For this report, the density of states near the Fermi level and work function of 10 films with (100) faces were calculated with optB88-vdW using SIESTA, and the results are collected in the following table. All calculations were done on structures that had previously been relaxed with PBE.

```json
[
  {"crystal": "Ti3VCN(100)", "crystal structure": "Imm2", "film": "6.1 Å", "DOS within 0.2 eV of the Fermi level (states/eV per atom)": 0.822, "work function (eV)": 3.302},
  {"crystal": "LaRhGe3(100)", "crystal structure": "I4mm", "film": "6.7 Å", "DOS within 0.2 eV of the Fermi level (states/eV per atom)": 0.367, "work function (eV)": 3.903},
  {"crystal": "ZrInCuBi(100)", "crystal structure": "P4/nmm", "film": "8.4 Å", "DOS within 0.2 eV of the Fermi level (states/eV per atom)": 0.614, "work function (eV)": 3.944},
  {"crystal": "MoSiGe(100)", "crystal structure": "Cmmm", "film": "9.3 Å", "DOS within 0.2 eV of the Fermi level (states/eV per atom)": 0.562, "work function (eV)": 4.277},
  {"crystal": "NbVO4(100)", "crystal structure": "Imm2", "film": "6.0 Å", "DOS within 0.2 eV of the Fermi level (states/eV per atom)": 0.288, "work function (eV)": 4.343},
  {"crystal": "WMoSi4(100)", "crystal structure": "C2/m", "film": "15.7 Å", "DOS within 0.2 eV of the Fermi level (states/eV per atom)": 0.281, "work function (eV)": 4.550},
  {"crystal": "TiAgPd2(100)", "crystal structure": "Pmmn", "film": "9.2 Å", "DOS within 0.2 eV of the Fermi level (states/eV per atom)": 0.679, "work function (eV)": 4.691},
  {"crystal": "FeNi4(100)", "crystal structure": "C2/m", "film": "10.8 Å", "DOS within 0.2 eV of the Fermi level (states/eV per atom)": 1.337, "work function (eV)": 4.769},
  {"crystal": "WSi2(100)", "crystal structure": "I4/mmm", "film": "6.5 Å", "DOS within 0.2 eV of the Fermi level (states/eV per atom)": 0.711, "work function (eV)": 4.883},
  {"crystal": "Ir2B3(100)", "crystal structure": "C2/m", "film": "15.7 Å", "DOS within 0.2 eV of the Fermi level (states/eV per atom)": 0.267, "work function (eV)": 5.282}
]
```

Knowing the work function of a crystal in this table does not give a clear indication of its density of states near the Fermi level. The two ends of the range of work function are Ir2B3(100), with the largest work function of 5.282 eV, and Ti3VCN(100), with the smallest work function of 3.302 eV.